Band gap and effective electron mass of crystals that contain nitrogen

The table below lists the band gap and effective electron mass of 12 crystals that contain nitrogen, calculated with MVS in VASP 6.6.1. Before these calculations, the structures had been relaxed with a different method, r2SCAN. The formula alone determines the mean atomic mass, so that column is not a result of the calculations.

```
crystal            mean atomic mass (u)  band gap (eV)  electron mass (mₑ)
Mg2ZnC3N6 (C2/m)                     20            3.8                0.98
CaAlNO (Pmc2_1)                      24            2.6                0.40
Si5SnN8 (Pm)                         27            4.1                0.51
Al3AsPN (Imm2)                       33            1.2                0.28
AlCdNO (Pmc2_1)                      42            1.4                0.25
Si2GeSn3N8 (Cm)                      43            2.0                0.29
SiSn2N4 (P2_1/m)                     46            2.1                0.26
ScInN2 (I4_1/amd)                    47            2.3                0.58
SiSn5N8 (Pm)                         52            1.5                0.21
YInN2 (I4_1/amd)                     58            2.1                0.21
Sn3N4 (P6_3/m)                       59            1.1                0.16
LuInN2 (I4_1/amd)                    79            2.0                0.18
```

The effective electron mass ranges from 0.16 mₑ for Sn3N4 up to 0.98 mₑ for Mg2ZnC3N6. Crystals with a higher mean atomic mass mostly have a smaller effective electron mass. An exception is ScInN2: its mean atomic mass is higher than that of Al3AsPN (47 u against 33 u), yet its effective electron mass is larger (0.58 mₑ against 0.28 mₑ).

Some of these crystals exist only on paper, and calculations like these do not show which of them can be made.